Each row is one of 6 point defects in crystals that contain chromium, with its calculated maximum gap near the Fermi level and substitution energy. The method was PBEsol, and the program was Quantum ESPRESSO.

| crystal | crystal structure | defect | max. gap near the Fermi level (eV) | substitution energy (eV) |
|---|---|---|---|---|
| SrCrO4 | P2_1/c | Ba-doped, cell of 24 atoms | 2.80 | 0.0 |
| CrF3 | R-3c | Ni-doped, cell of 32 atoms | 0.86 | 3.7 |
| LaCrO3 | R-3c | Ba-doped, cell of 40 atoms | 1.25 | 2.0 |
| NaLiCrO4 | Cmcm | Ta-doped, cell of 28 atoms | 2.48 | -0.1 |
| ZnCr2O4 | I4_1/amd | Cu-doped, cell of 28 atoms | 1.18 | 1.8 |
| NaCrS2 | R-3m | P-doped, −3% biaxial strain in the (0001) plane, cell of 28 atoms | 0.28 | 1.9 |

At the top for substitution energy stands Ni-doped CrF3, with 3.7 eV. At the bottom stands Ta-doped NaLiCrO4, with -0.1 eV. Crystals with a larger maximum gap near the Fermi level tend to have a lower substitution energy. Exceptions exist. Take Ba-doped SrCrO4: its maximum gap near the Fermi level, 2.80 eV, is larger than that of Ta-doped NaLiCrO4, 2.48 eV. Yet its substitution energy, 0.0 eV, is higher than that of Ta-doped NaLiCrO4, -0.1 eV.